Table of layer spacing and ionisation energy for sheets that contain lead

The table lists the layer spacing and ionisation energy of 9 sheets that contain lead. All values were calculated with rev-vdW-DF2 in Quantum ESPRESSO 7.5.

```
crystal                             form  layer spacing (Å)  ionisation energy (eV)
PbCl2      parallel, Cl over a deeper Cl              5.757                   7.430
PbBrF                           2 layers              7.879                   7.244
PbBr2               parallel, Br over Br              7.231                   7.105
SnPbI6                          2 layers              6.653                   6.219
BaSn2PbF8                       2 layers              6.941                   6.073
GePbS3                          2 layers              7.005                   6.068
AgPb4ClO4                       2 layers              6.298                   5.809
PbBi2Te4            parallel, Te over Bi             14.528                   5.297
PbSe                            2 layers              6.008                   4.653
```

No clear link between the ionisation energy and the layer spacing appears in this table.